# Band gaps in a set of crystals of space group P-4m2

This entry holds the band gaps of 9 crystals of space group P-4m2, as calculated with r2SCAN in GPAW. Before these calculations, all structures were relaxed with PBE. The mean atomic mass is not a calculated result. It follows directly from the formula.

```
crystal	mean atomic mass (u)	band gap (eV)
Al2Ga4Bi3P3	88	0.0
LaScCo2Te2	93	0.7
GaAlSb2	85	0.7
Cd2SeS	84	1.1
GaAlAs2	62	1.4
GaAlP2	40	1.9
Y2TaNbO8	48	2.3
GaAlN2	31	3.3
TaAlO4	45	3.4
```

The band gap is largest for TaAlO4, with 3.4 eV, and smallest for Al2Ga4Bi3P3, with 0.0 eV. Crystals with a larger band gap tend to have a lower mean atomic mass, though not in every case. LaScCo2Te2 and Al2Ga4Bi3P3 go against this tendency. LaScCo2Te2 has the larger band gap (0.7 eV against 0.0 eV), yet its mean atomic mass is higher (93 u against 88 u). For GaAlN2 3.3 eV, GaAlP2 1.9 eV, GaAlAs2 1.4 eV, GaAlSb2 0.7 eV, only one element changes, moving down a group, and the band gap falls throughout.